Calculated with PBE in VASP 6.6.1, the surface energy, electron affinity and band gap of 11 films that contain tellurium are collected in the table below.

\begin{tabular}{lrrrrr}
\hline
crystal & crystal structure & film & surface energy (J/m²) & electron affinity (eV) & band gap (eV) \\
\hline
GeTe(100) & Pnma & 6.0 Å & 0.074 & 3.3 & 0.85 \\
Sc2GeTe3Se(100) & Imm2 & 14.5 Å & 0.100 & 4.2 & 0.51 \\
BiSb3Te3Se3(010) & Cm & 4.2 Å & 0.137 & 3.5 & 1.51 \\
Pb3Te2Se(11-20) & P-3m1 & 4.6 Å & 0.171 & 3.5 & 1.24 \\
CdTe(11-20) & wurtzite & 7.0 Å & 0.187 & 3.7 & 1.76 \\
PdTe2(001) & Pa-3 & 6.6 Å & 0.190 & 4.7 & 0.18 \\
Cd4Te3Se(11-20) & R3m & 9.2 Å & 0.191 & 4.1 & 1.32 \\
BeCdTeSe(11-20) & P3m1 & 12.5 Å & 0.203 & 3.9 & 1.56 \\
CdPbTe2(10-10) & R-3m & 5.2 Å & 0.206 & 4.0 & 0.64 \\
MgCdTe2(11-20) & R3m & 4.6 Å & 0.215 & 3.3 & 2.35 \\
MnCdTe2(100) & Pmn2\_1 & 6.9 Å & 0.246 & 4.3 & 0.52 \\
\hline
\end{tabular}

Where the band gap is larger, the electron affinity is usually smaller. BeCdTeSe(11-20) and GeTe(100) run against this tendency: BeCdTeSe(11-20) has the larger band gap (1.56 eV against 0.85 eV), yet its electron affinity is larger, 3.9 eV against 3.3 eV.